**Selected point defects in crystals that contain sulfur: calculated distance to the site's neighbours and maximum atomic spin moment**

The 8 point defects in crystals that contain sulfur below are listed with their distance to the site's neighbours and maximum atomic spin moment, computed by r2SCAN+rVV10 in the unnamed code.

| crystal | crystal structure | defect | mean distance to neighbours (Å) | max. spin moment of an atom (μB) |
|---|---|---|---|---|
| GeSn2Se5S | – | 7.14% In, sheet | 2.7015 | 0.2 |
| Ga2S3 | P6_1 | Pb-doped, cell of 30 atoms | 2.6855 | 0.2 |
| BiAs2S4 | P1 | Ge-doped, cell of 28 atoms | 2.6486 | 0.2 |
| MoS2 | P6_3/mmc | Co-doped, cell of 24 atoms | 2.3527 | 1.8 |
| SnS2 | Fd-3m | 25% Fe | 2.3361 | 2.0 |
| ZnS | P6_3mc | Co-doped, cell of 32 atoms | 2.2949 | 2.4 |
| Cu2ZnSnS4 | I-4 | Co-doped, cell of 40 atoms | 2.2418 | 2.0 |
| S | P3_221 | Co-doped, cell of 27 atoms | 2.2119 | 2.2 |

Of the crystals listed, GeSn2Se5S with 7.14% In has the largest distance to the site's neighbours (2.7015 Å) and Co-doped S the smallest (2.2119 Å). Crystals with a larger distance to the site's neighbours tend to have a smaller maximum atomic spin moment. The trend does not hold for Co-doped ZnS relative to Co-doped Cu2ZnSnS4: distance to the site's neighbours 2.2949 Å against 2.2418 Å, maximum atomic spin moment 2.4 μB against 2.0 μB. The crystal with the larger distance to the site's neighbours thus has the larger maximum atomic spin moment.